### Films with (10-10) faces that contain nitrogen: electron affinity, ionisation energy and band gap

Here are 8 films with (10-10) faces that contain nitrogen with their electron affinity, ionisation energy and band gap. The values come from PBE calculations run in VASP 6.6.1. The geometries used here were relaxed with PBEsol first.

\begin{tabular}{lrrrrr}
\hline
crystal & crystal structure & film & electron affinity (eV) & ionisation energy (eV) & band gap (eV) \\
\hline
GaIn3N4(10-10) & – & 12 Å, Ga at the surface & 5.02 & 5.38 & 0.361 \\
InN(10-10) & – & 12 Å, In at the surface & 4.87 & 5.08 & 0.217 \\
AlIn3N4(10-10) & – & 12 Å, Al at the surface & 4.66 & 5.16 & 0.495 \\
Ti2InN3(10-10) & P-3m1 & 5.3 Å & 4.56 & 5.43 & 0.876 \\
ScIn3N4(10-10) & – & 12 Å, Sc at the surface & 2.87 & 3.60 & 0.725 \\
ScGaN2(10-10) & R-3m & 5.4 Å & 2.60 & 3.49 & 0.893 \\
BN(10-10) & wurtzite & 11.0 Å & 2.59 & 6.42 & 3.836 \\
Sc2AlGa3N6(10-10) & P31m & 14.8 Å & 2.17 & 4.19 & 2.013 \\
\hline
\end{tabular}

Within this table, knowing the electron affinity doesn't help much in guessing the ionisation energy. For the 3 crystals that contain scandium, the ionisation energy averages 3.76 eV. The others average 5.49 eV.